We ran PET-OMat-S calculations in UPET 0.3.1 for 8 crystals that contain oxygen, and the table gives their volumes per atom. The mean atomic mass needs no calculation, since the formula already fixes it.

| crystal | mean atomic mass (u) | volume per atom (Å³) |
|---|---|---|
| SnPbO3 (R3m) | 74.8 | 14.4 |
| AgSbO3 (cubic perovskite) | 55.5 | 12.7 |
| HfTiCd2O6 (R3) | 54.7 | 12.3 |
| MgZnSn4O10 (Amm2) | 45.3 | 13.6 |
| Y2CuO4 (I4/mmm) | 43.6 | 12.6 |
| Mg3Cd2O5 (Immm) | 37.8 | 11.3 |
| TiO (rock salt) | 31.9 | 9.8 |
| MgScGaO4 (R3m) | 29.0 | 11.6 |

The volume per atom ranges from 9.8 Å³ for TiO up to 14.4 Å³ for SnPbO3. The mean atomic mass and the volume per atom tend to rise together: a higher mean atomic mass usually comes with a larger volume per atom. AgSbO3 and MgZnSn4O10 go against this. The mean atomic mass is 55.5 u for AgSbO3 and 45.3 u for MgZnSn4O10, while the volume per atom is 12.7 Å³ for AgSbO3 and 13.6 Å³ for MgZnSn4O10, so AgSbO3 has the smaller volume per atom despite its higher mean atomic mass.